## Values of formation energy and volume per atom for crystals of three elements

The following table covers 15 crystals of three elements. It shows their calculated formation energy and volume per atom, obtained with RPBE in VASP.

| crystal | structure | formation energy (eV/atom) | volume per atom (Å³) |
|---|---|---|---|
| TiMoN | P3m1 | -0.7282 | 12.51 |
| ScInN2 | P4/mmm | -0.5725 | 12.63 |
| CoRe2Si | F-43m | 0.0687 | 13.58 |
| HfWS8 | P422 | -0.3632 | 19.84 |
| GaInSb2 | P-4m2 | -0.1580 | 34.39 |
| TaVC | P3m1 | -0.5347 | 12.74 |
| Mg3CdO4 | P-43m | -2.0757 | 13.69 |
| TiWN | P3m1 | -0.6396 | 12.47 |
| Pb7Se3S4 | R3m | -0.5132 | 29.40 |
| AlCu2Mo | F-43m | 0.1689 | 14.21 |
| TaNbC2 | P-6m2 | -0.5245 | 11.37 |
| Ni4Si3Ge | R3 | -0.2999 | 12.24 |
| Al5InP6 | P31m | -0.5515 | 22.09 |
| Ta3NbC2 | P3m1 | -0.6300 | 14.21 |
| ZrSiC2 | P3m1 | -0.1083 | 13.67 |

The volume per atom and the formation energy show no clear relation in this table. Of all the crystals here, GaInSb2 has the largest volume per atom, with 34.39 Å³. The smallest volume per atom is found for TaNbC2, with 11.37 Å³. It helps to look at a subset. Among the crystals, 3 contain indium. Their mean volume per atom is 23.04 Å³, against 14.99 Å³ for the remaining ones. Although CoRe2Si and Mg3CdO4 agree closely in volume per atom (13.58 Å³ against 13.69 Å³), they differ clearly in formation energy. The values are 0.0687 eV/atom and -2.0757 eV/atom.